For 13 films that contain tantalum, the work function and density of states near the Fermi level were computed at the r2SCAN level with the unnamed plane-wave code. The values are given in the table. The geometries were taken from an earlier relaxation with PBEsol.

| crystal | crystal structure | film | work function (eV) | DOS within 0.2 eV of the Fermi level (states/eV per atom) |
|---|---|---|---|---|
| Ta2Nb2C3(11-20) | R3m | 6.2 Å | 3.83 | 0.624 |
| TaNbSe8(100) | P422 | 5.9 Å | 4.45 | 0.335 |
| TiTaCN(11-20) | R3m | 6.1 Å | 3.79 | 0.390 |
| ZrHfTa2NbC5(010) | Imm2 | 9.0 Å | 3.44 | 0.237 |
| Ta6Mo(001) | C2/m | 7.2 Å | 3.76 | 0.980 |
| Ta2WMoN4(010) | Cm | 7.6 Å | 3.79 | 0.385 |
| Ta2Nb3CN4(110) | I4/mmm | 4.4 Å | 3.22 | 0.519 |
| Ta2W2CN3(11-20) | P3m1 | 7.3 Å | 4.72 | 0.402 |
| TaNb3Ru4(010) | Cmmm | 11.9 Å | 4.43 | 0.791 |
| TiTaAl2Ru4(11-20) | R-3m | 8.6 Å | 4.59 | 0.451 |
| TaNb2WO8(010) | Cmm2 | 10.5 Å | 4.11 | 0.370 |
| TaNb3V2C6(100) | C2/m | 9.2 Å | 4.11 | 0.416 |
| TaNbC2(10-10) | R-3m | 5.4 Å | 4.13 | 0.324 |

The highest density of states near the Fermi level in the table was found for Ta6Mo(001), at 0.980 states/eV per atom, and the lowest for ZrHfTa2NbC5(010), at 0.237 states/eV per atom. No clear relation between the density of states near the Fermi level and the work function was found in this table.